The table lists the change in volume per atom, maximum atomic spin moment, maximum gap near the Fermi level and distance to the site's neighbours of 6 point defects in crystals that contain cadmium, all calculated with PBEsol in the unnamed plane-wave code.

```
crystal   crystal structure                                            defect  change in volume (%)  max. spin moment of an atom (μB)  max. gap near the Fermi level (eV)  mean distance to neighbours (Å)
Zn2CdS3               I-4m2                        As-doped, cell of 30 atoms                  0.82                             0.209                               1.031                           2.4839
In2CdO4              spinel                                          6.25% Mg                 −0.84                             0.063                               1.016                           2.1290
CdSbS2Br               C2/m                                          16.7% Si                 −0.93                             0.201                               0.316                           2.4956
CdF2                 I4/mmm  4.17% O, −1.2% biaxial strain in the (001) plane                  0.21                             0.696                               1.753                           2.2963
BeCd3S4               P-43m                        Bi-doped, cell of 32 atoms                  2.83                             0.169                               0.552                           2.4691
Mg2CdSe3                 Cc                         P-doped, cell of 36 atoms                 −0.32                             0.327                               1.473                           2.5200
```

Of all entries, CdF2 with 4.17% O shows the largest maximum gap near the Fermi level and CdSbS2Br with 16.7% Si the smallest, with 1.753 eV and 0.316 eV respectively. The maximum gap near the Fermi level and the maximum atomic spin moment tend to rise together: crystals with a larger maximum gap near the Fermi level mostly show a larger maximum atomic spin moment. An exception is In2CdO4 with 6.25% Mg against CdSbS2Br with 16.7% Si: In2CdO4 with 6.25% Mg has the larger maximum gap near the Fermi level of the two (1.016 eV against 0.316 eV), yet its maximum atomic spin moment of 0.063 μB is smaller than that of CdSbS2Br with 16.7% Si (0.201 μB).